## Calculated values of shear modulus and density for crystals of space group Fm-3m that contain oxygen

Using PBE in CP2K, we calculated the shear modulus and density of 9 crystals of space group Fm-3m that contain oxygen, which the table below summarizes.

```
crystal	shear modulus (GPa)	density (g/cm³)
Ba6SnPbO2	25	5.67
Sr6SnPbO2	34	5.13
Ca6SnPbO2	44	4.25
TiSnPb2O6	61	8.35
Ba2TiPbO6	80	6.99
BaSrZr2O6	90	5.56
Ba2TiTaO6	101	7.30
SrCaTi2O6	108	4.40
K2NbSbO6	109	4.86
```

- The density is highest for TiSnPb2O6 (8.35 g/cm³) and lowest for Ca6SnPbO2 (4.25 g/cm³).
- No systematic trend connects the shear modulus with the density in the table.
- In the series Ca6SnPbO2 4.25 g/cm³, Sr6SnPbO2 5.13 g/cm³, Ba6SnPbO2 5.67 g/cm³, the density rises at each step down the group.